Computed values of mean nearest-neighbour distance and maximum zone-centre phonon frequency without LO shift in crystals of space group I4_1/a

The workflow computed mean nearest-neighbour distance and maximum zone-centre phonon frequency without LO shift for 9 crystals of space group I4_1/a. It used PET-OMat-S as the method and UPET 0.3.1 as the program. The results are collected in the following table. Unlike the other values, the mean atomic mass requires no calculation. The formula determines it.

| crystal | mean nearest-neighbour distance (Å) | mean atomic mass (u) | max. phonon at Γ, no LO shift (cm⁻¹) |
|---|---|---|---|
| In4Ni | 2.695 | 103.59 | 178.6 |
| TiNbS4 | 2.364 | 44.84 | 398.9 |
| WAsO4 | 2.064 | 53.79 | 616.0 |
| MnZnF4 | 2.005 | 32.72 | 465.0 |
| WSbO4 | 1.991 | 61.60 | 639.5 |
| MgZnF4 | 1.975 | 27.61 | 485.3 |
| CdNi2O4 | 1.971 | 41.97 | 630.2 |
| KMoO4 | 1.960 | 33.17 | 798.8 |
| KCoO4 | 1.827 | 27.00 | 854.7 |

The data show an inverse tendency. A higher maximum zone-centre phonon frequency without LO shift generally comes with a smaller mean nearest-neighbour distance. The tendency does not hold for every pair. For WAsO4, the maximum zone-centre phonon frequency without LO shift is higher than for MnZnF4 (616.0 cm⁻¹ and 465.0 cm⁻¹), but the mean nearest-neighbour distance is larger (2.064 Å and 2.005 Å). The mean maximum zone-centre phonon frequency without LO shift is 707.8 cm⁻¹ for the 5 crystals that contain oxygen and 381.9 cm⁻¹ for all others. The highest maximum zone-centre phonon frequency without LO shift in the table is that of KCoO4, 854.7 cm⁻¹. The lowest is that of In4Ni, 178.6 cm⁻¹.